**Mean nearest-neighbour distance, formation energy and band gap calculated for crystals that contain scandium**

In this example, 13 crystals that contain scandium are compared. Their mean nearest-neighbour distance, formation energy and band gap were calculated with LDA, using ABINIT 10.8.3.

| crystal | mean nearest-neighbour distance (Å) | formation energy (eV/atom) | band gap (eV) |
|---|---|---|---|
| Sc2Fe (I4/mcm) | 2.629 | -0.137 | 0.000 |
| Sc3PbB (Pm-3m) | 2.478 | -0.577 | 0.000 |
| Li3ScPd4 (Im-3m) | 2.593 | -0.594 | 0.000 |
| ScGaIn2N4 (R-3m) | 2.206 | -0.651 | 1.181 |
| LiSc3Pd4 (Im-3m) | 2.742 | -0.803 | 0.000 |
| ScAl2In3N6 (P31m) | 1.965 | -0.961 | 1.482 |
| ScAlPd2 (Heusler) | 2.702 | -0.980 | 0.000 |
| ScGa5N6 (P3m1) | 1.942 | -0.984 | 2.292 |
| YScIn2N4 (R-3m) | 2.296 | -1.104 | 1.901 |
| ScAl2N3 (I-4m2) | 1.922 | -1.744 | 2.356 |
| YSc2N3 (P-3m1) | 2.266 | -2.224 | 0.000 |
| YSc2InO6 (R3) | 2.061 | -3.386 | 3.770 |
| ScAlO3 (R3c) | 1.890 | -3.668 | 4.742 |

- When the crystals are compared in pairs, the one with the larger band gap usually has the smaller mean nearest-neighbour distance.
- Not all crystals follow the trend, as YScIn2N4 and ScGaIn2N4 show. The band gap is larger for YScIn2N4 (1.901 eV versus 1.181 eV), but the mean nearest-neighbour distance of YScIn2N4, 2.296 Å, is larger than that of ScGaIn2N4, 2.206 Å.
- Another exception is seen when YSc2InO6 is compared with ScGa5N6. Although the band gap of YSc2InO6 is larger (3.770 eV versus 2.292 eV), the mean nearest-neighbour distance of YSc2InO6 is larger, with 2.061 Å against 1.942 Å.
- The mean nearest-neighbour distance ranges from 1.890 Å for ScAlO3 to 2.742 Å for LiSc3Pd4.